For 11 crystals that contain barium, the minimum direct gaps were calculated with WC in FLEUR and collected in the table below. Before these calculations, all structures had been relaxed using PBEsol. Mean atomic masses were taken from the composition given by each formula and were not part of the calculated results.

| crystal | structure | mean atomic mass (u) | minimum direct gap (eV) |
|---|---|---|---|
| Ba3In2O5F2 | I4/mmm | 63 | 2.704 |
| BaSrZr2O6 | I-42m | 50 | 3.556 |
| Ba2BiSbO6 | C2/m | 70 | 2.683 |
| BaHgO2 | R-3m | 92 | 2.686 |
| BaTi2SnO6 | Fm-3m | 45 | 1.571 |
| BaBiBrO2 | I4mm | 92 | 2.301 |
| BaCa2S3 | P-3m1 | 52 | 2.430 |
| Ba2AsCl | R-3m | 96 | 0.984 |
| BaSrHf2O6 | I-42m | 68 | 3.916 |
| Ba2ZnTeO6 | Fm-3m | 56 | 0.718 |
| BaTe | rock salt | 132 | 1.819 |

The minimum direct gap of a crystal here gave no useful indication of its mean atomic mass.